## Crystals of space group P4/mmm that contain chlorine: calculated volume per atom, formation energy and density

For 13 crystals of space group P4/mmm that contain chlorine, the volume per atom, formation energy and density were calculated with PBEsol using VASP and are given below.

| crystal | volume per atom (Å³) | formation energy (eV/atom) | density (g/cm³) |
|---|---|---|---|
| SrCaPCl | 26.172 | −1.611 | 3.08 |
| CsRbPb2Cl6 | 35.250 | −1.510 | 3.98 |
| Na2ScTlCl6 | 31.577 | −1.500 | 2.67 |
| CsKSn2Cl6 | 33.168 | −1.433 | 3.11 |
| Cs2GeSnCl6 | 30.985 | −1.430 | 3.59 |
| Cs2InTlCl6 | 32.267 | −1.427 | 4.11 |
| In3ClO4 | 15.385 | −1.255 | 5.99 |
| Cs2FeAgCl6 | 26.029 | −1.251 | 4.10 |
| Na2AlInCl6 | 27.806 | −1.220 | 2.39 |
| LiInTl2Cl6 | 25.748 | −1.196 | 4.79 |
| CsSn2PCl6 | 30.549 | −0.630 | 3.34 |
| RbSn2PCl6 | 30.119 | −0.607 | 3.12 |
| KSn2PCl6 | 29.847 | −0.590 | 2.89 |

- In3ClO4 shows the highest density in the table, 5.99 g/cm³, while Na2AlInCl6 shows the lowest, 2.39 g/cm³.
- In this table, the density and the volume per atom show no clear relation.
- The density equals the mean atomic mass divided by the volume per atom. With the mass in u and the volume in Å³, multiplying by 1.6605 gives g/cm³.
- The series KSn2PCl6 2.89 g/cm³, RbSn2PCl6 3.12 g/cm³, CsSn2PCl6 3.34 g/cm³ differs in one element only, taken down its group, and the density increases throughout.
- A mean density of 4.32 g/cm³ is found for the 4 crystals that contain indium, against 3.32 g/cm³ for the remaining ones.